## Table of effective hole mass, formation energy and band gap for crystals of four elements

For 13 crystals of four elements, the table gives the effective hole mass, formation energy and band gap as calculated with PBEsol in CP2K. One column is not a calculated result: the mean atomic mass, which is fixed by the formula.

| crystal | structure | hole mass (mₑ) | formation energy (eV/atom) | band gap (eV) | mean atomic mass (u) |
|---|---|---|---|---|---|
| Al6SbAsP4 | Pm | 0.3 | −0.4183 | 0.5 | 40.2 |
| HfTiSi2S8 | I-4m2 | 1.0 | −0.9630 | 0.8 | 44.9 |
| YScGaN3 | P3m1 | 0.6 | −1.3464 | 0.7 | 40.9 |
| HfTiPb2O6 | R3m | 0.5 | −2.5533 | 2.3 | 73.7 |
| Mg4SiSnO8 | F-43m | 3.0 | −2.4347 | 2.9 | 26.6 |
| AlGa3B2N6 | Cm | 0.7 | −0.7356 | 2.8 | 28.5 |
| B8Sb4AsP3 | I-4m2 | 0.3 | 0.1756 | 0.6 | 46.3 |
| AlGa2BN4 | Cm | 0.7 | −0.7644 | 2.7 | 29.2 |
| Zn4CdSe2S3 | R3m | 0.3 | −0.7130 | 1.1 | 62.8 |
| KTeCN | Pbcm | 1.8 | −0.1137 | 2.6 | 48.2 |
| Al8In2As5P5 | Cm | 0.4 | −0.4325 | 1.1 | 48.7 |
| SiSbAsO7 | P6_3 | 2.5 | −1.3650 | 1.9 | 33.7 |
| YScAl2N4 | Fmmm | 0.4 | −1.5144 | 0.6 | 30.5 |

Of all the crystals listed, Mg4SiSnO8 has the largest band gap (2.9 eV) and Al6SbAsP4 the smallest (0.5 eV). In most cases, a crystal with a larger effective hole mass also has a larger band gap. Against this tendency, HfTiSi2S8 has a larger effective hole mass than HfTiPb2O6 (1.0 mₑ against 0.5 mₑ) and still a smaller band gap (0.8 eV against 2.3 eV).